## Crystals that contain oxygen and their volume per atom and effective electron mass

What follows is a table of 13 crystals that contain oxygen with their volume per atom and effective electron mass. None of the values is measured. All were calculated at the PBEsol level using SIESTA.

```
crystal              volume per atom (Å³)  electron mass (mₑ)
GaAgO2 (R-3m)                        12.1                0.30
Ba2Zn3PbO6 (C2)                      16.2                0.61
AgGeBO4 (I-4)                        11.9                0.37
ScAlO3 (R-3c)                         9.4                2.10
WSnO5 (Pmn2_1)                       14.3                0.63
Y2ScAlO6 (R-3)                       11.3                0.82
ZrHf4O10 (C2/m)                      10.7                0.96
Mg2Zn2SiGeO8 (Imm2)                  10.0                0.29
LaYAl2O6 (R32)                       10.5                1.26
Na6Se2ClO8F (Fm-3m)                  15.7                0.61
MgSc4CdO8 (F-43m)                    12.5                0.43
BaSrHf2O6 (Amm2)                     13.9                0.56
Zr3HfO8 (Cm)                         14.7                2.31
```

Between the effective electron mass and the volume per atom there is no clear relation in this table. Grouping by whether they contain aluminium, we find a mean volume per atom of 10.4 Å³ for the 3 that do and 13.2 Å³ for those that do not. Of all the crystals listed, Ba2Zn3PbO6 has the largest volume per atom (16.2 Å³) and ScAlO3 the smallest (9.4 Å³).